Calculated elastic constant C13 and elastic constant C12 for crystals of space group P6_3/mmc

Below are elastic constant C13 and elastic constant C12 for 11 crystals of space group P6_3/mmc. The values come from PBE calculations run in VASP.

| crystal | C13 (GPa) | C12 (GPa) |
|---|---|---|
| K3As | 4.48 | 12.5 |
| Na3Sb | 4.52 | 14.9 |
| Na3As | 5.72 | 18.4 |
| CsHgSb | 6.16 | 22.2 |
| Na3P | 6.61 | 20.6 |
| NaHgSb | 8.11 | 45.5 |
| Na2LiSn | 11.18 | 16.9 |
| ScInSe3 | 25.99 | 65.8 |
| Zr2SN2 | 96.36 | 141.6 |
| AlInO3 | 127.93 | 136.3 |
| Nb2BP | 144.04 | 120.2 |

The elastic constant C12 ranges from 12.5 GPa for K3As to 141.6 GPa for Zr2SN2. As a rule, where the elastic constant C13 is higher, the elastic constant C12 is higher too. Na2LiSn and CsHgSb go against this. Na2LiSn has the higher elastic constant C13 (11.18 GPa against 6.16 GPa), yet its elastic constant C12 is lower: 16.9 GPa against 22.2 GPa.